Crystals that contain phosphorus compared by volume per atom and density

For 10 crystals that contain phosphorus, the volume per atom and density listed here come from calculations with MACE-MPA-0, carried out in MACE 0.3.16. One column stands apart: the mean atomic mass is read off the formula, not obtained from the calculations.

\begin{tabular}{lrrr}
\hline
crystal & volume per atom (Å³) & mean atomic mass (u) & density (g/cm³) \\
\hline
WP (zinc blende) & 19.74 & 107.4 & 9.034 \\
GaInSbP (P3m1) & 28.68 & 84.3 & 4.881 \\
Al2Ga2Sb3P (Pm) & 27.45 & 73.7 & 4.458 \\
Ga4SbAs2P (Pm) & 24.36 & 72.7 & 4.955 \\
Ga3InAs2P2 (Pmm2) & 23.66 & 67.0 & 4.701 \\
Ga2AsP (P3m1) & 22.30 & 61.3 & 4.568 \\
Al2In4P3N3 (P3m1) & 18.85 & 54.0 & 4.759 \\
AlGaAsP (Cm) & 22.11 & 50.7 & 3.804 \\
Ca3BiPO8 (R3m) & 14.35 & 37.6 & 4.345 \\
MgCoPCl (I-4m2) & 18.69 & 37.4 & 3.324 \\
\hline
\end{tabular}

In most cases, the crystals with the higher mean atomic mass are also the ones with the larger volume per atom. Not every crystal follows suit. Although WP exceeds Ga4SbAs2P in mean atomic mass, with 107.4 u against 72.7 u, its volume per atom of 19.74 Å³ is smaller than that of Ga4SbAs2P, which is 24.36 Å³. A mean volume per atom of 26.83 Å³ for the 3 crystals that contain antimony stands against 19.96 Å³ for all the others. The largest volume per atom in the table belongs to GaInSbP, at 28.68 Å³, while Ca3BiPO8 sits at the other end with 14.35 Å³.